The maximum atomic spin moment and formation energy of crystals of space group Pmmm that contain oxygen

Calculations with PBEsol in Quantum ESPRESSO give the maximum atomic spin moment and formation energy of 17 crystals of space group Pmmm that contain oxygen, collected in the table.

```
crystal     max. spin moment of an atom (μB)  formation energy (eV/atom)
CdFeTeO                                 2.93                       0.096
Mn4Fe4CO                                2.69                      -0.029
Fe4Co4CO                                2.74                      -0.033
CdFePb2O4                               2.59                      -0.910
MgFePb2O4                               2.48                      -1.274
CaFePb2O4                               2.64                      -1.320
SrCaCo2O5                               2.03                      -1.901
Ba2FeSnO6                               3.01                      -2.145
Ba2CaFeO4                               2.66                      -2.213
Sr2CaFeO4                               2.64                      -2.274
Ta2NbVO8                                1.50                      -2.632
TiNbV2O8                                1.10                      -2.656
BaSrTiMnO6                              2.36                      -2.789
SrCaZrMnO6                              2.36                      -2.809
SrCaHfMnO6                              2.36                      -2.855
HfTi2WO8                                0.29                      -2.862
Hf3VO8                                  0.91                      -3.169
```

Among these crystals, the formation energy of CdFeTeO is highest, at 0.096 eV/atom. That of Hf3VO8 is lowest, at -3.169 eV/atom. In most cases, the formation energy is higher where the maximum atomic spin moment is larger. The trend does not hold for Ba2FeSnO6 and CdFePb2O4. Although the maximum atomic spin moment of Ba2FeSnO6 is larger (3.01 μB versus 2.59 μB), its formation energy, -2.145 eV/atom, is lower than that of CdFePb2O4, -0.910 eV/atom.